## Table of volume per atom, density and formation energy for crystals that contain antimony

Calculations with PET-OMat-S+D3(BJ) in UPET were carried out for 11 crystals that contain antimony, and the resulting volume per atom, density and formation energy are collected in the table.

```
crystal       structure  volume per atom (Å³)  density (g/cm³)  formation energy (eV/atom)
Bi2SbAsS4I4          Pm                 28.92            5.983                      -0.535
NaSbTe2            R-3m                 30.28            5.483                      -0.462
BiSb2AsS6            Cm                 23.56            5.073                      -0.305
Ga5SbAsP3            P1                 22.19            4.777                      -0.296
Ga4SbAs3         Cmc2_1                 24.34            5.333                      -0.217
Ga2SbP            P-4m2                 24.30            4.992                      -0.178
Sb4Te5Se           P2/m                 30.86            6.478                      -0.160
Al4Ga2Sb4AsP       P3m1                 26.33            4.416                      -0.155
BiSb3Te6           R-3m                 32.54            6.838                      -0.151
Sb2Te2Se           C2/m                 29.29            6.550                      -0.117
Ga3In2Sb5         I-4m2                 31.20            5.575                      -0.052
```

- Volume per atom and density follow each other loosely: the crystals with a larger volume per atom are mostly those with a higher density.
- An exception is found for Al4Ga2Sb4AsP and BiSb2AsS6: Al4Ga2Sb4AsP has the larger volume per atom of the two (26.33 Å³ against 23.56 Å³), yet its density is lower (4.416 g/cm³ against 5.073 g/cm³).
- In g/cm³, the density is 1.6605 times the mean atomic mass in u divided by the volume per atom in Å³.